# Calculated volume per atom and density of crystals of three elements

This table holds calculated volume per atom and density for 9 crystals of three elements. I ran the calculations in UPET at the PET-OMat-S level. I did not calculate the mean atomic mass. It follows directly from the formula of each crystal.

```
crystal                   volume per atom (Å³)  density (g/cm³)  mean atomic mass (u)
Al2PN (P-3m1)                             11.9            3.450                 24.74
MgZnF4 (P-42_1m)                          11.8            3.887                 27.61
KPdF3 (cubic perovskite)                  15.9            4.231                 40.50
Zn2TeSe (R3m)                             26.6            5.266                 84.33
Ga3InSb4 (P-43m)                          31.6            5.322                101.38
NaSbO3 (Pnma)                             11.8            5.424                 38.55
MgTiCu2 (P4/mmm)                          15.1            5.466                 49.82
Pb5TeSe4 (R-3m)                           31.1            7.905                147.95
CeAgSb2 (P4/nmm)                          25.5            7.989                122.88
```

The density ranges from 3.450 g/cm³ for Al2PN to 7.989 g/cm³ for CeAgSb2. In most pairs of crystals, the one with the higher density also has the higher mean atomic mass.

I note NaSbO3 and Zn2TeSe as one departure from the rule. The density of NaSbO3 (5.424 g/cm³) is higher than that of Zn2TeSe (5.266 g/cm³), and still its mean atomic mass, 38.55 u, is lower than 84.33 u. The volume per atom explains the result. For Zn2TeSe it is 26.6 Å³, for NaSbO3 only 11.8 Å³, and this outweighs the heavier atoms of Zn2TeSe, so Zn2TeSe is the less dense of the two. The same break occurs between MgTiCu2 and Ga3InSb4, too. In my data MgTiCu2 has a density of 5.466 g/cm³ and Ga3InSb4 one of 5.322 g/cm³, so the density of MgTiCu2 is higher. Even so, the mean atomic mass of MgTiCu2 comes out at 49.82 u, which is lower than the 101.38 u of Ga3InSb4. A similar density does not mean a similar mean atomic mass here: Ga3InSb4 (5.322 g/cm³) and NaSbO3 (5.424 g/cm³) have a mean atomic mass of 101.38 u and 38.55 u.